The values below were calculated, not measured. They cover electron affinity and band gap for 8 single layers that contain nitrogen and were obtained with PBE in PySCF.

| crystal | electron affinity (eV) | band gap (eV) |
|---|---|---|
| Sn2BrN | 4.937 | 0.7 |
| GaN | 3.147 | 2.1 |
| BN | 1.179 | 4.7 |
| AlN | 2.325 | 3.0 |
| Ge2BrN | 4.421 | 1.1 |
| GeSn3Br2N2 | 4.814 | 0.8 |
| GeSnBrN | 4.614 | 0.9 |
| Ge3SnBr2N2 | 4.697 | 0.8 |

At the top of the range in electron affinity stood Sn2BrN with 4.937 eV, and at the bottom BN with 1.179 eV. A tendency showed between band gap and electron affinity: as one rose, the other mostly fell. A mean electron affinity of 4.697 eV was found for the 5 crystals that contain bromine, and of 2.217 eV for the others.